Below are the Fermi velocity and density of states near the Fermi level of 6 crystals that contain zirconium. All values were calculated with WC using ABINIT 10.8.3. PBE was used beforehand to relax the crystal structures.

| crystal | structure | mean Fermi velocity (×10⁵ m/s) | DOS within 0.2 eV of the Fermi level (states/eV per atom) |
|---|---|---|---|
| Zr2CN | P4/mmm | 7.91 | 0.3 |
| ZrTiSi2 | Pmm2 | 4.23 | 0.5 |
| ZrWS2 | Pmm2 | 4.63 | 0.5 |
| ZrSbS2 | Pmm2 | 3.83 | 0.6 |
| ZrHf | R-3m | 4.43 | 1.5 |
| ZrHf | CsCl type | 3.75 | 1.8 |

Density of states near the Fermi level ranges from 0.3 states/eV per atom for Zr2CN to 1.8 states/eV per atom for ZrHf (CsCl type). The table shows a tendency for a higher Fermi velocity to go along with a lower density of states near the Fermi level. Against the tendency, ZrHf (R-3m) has a higher Fermi velocity than ZrTiSi2 (4.43 ×10⁵ m/s against 4.23 ×10⁵ m/s) and still a density of states near the Fermi level that is higher, 1.5 states/eV per atom against 0.5 states/eV per atom.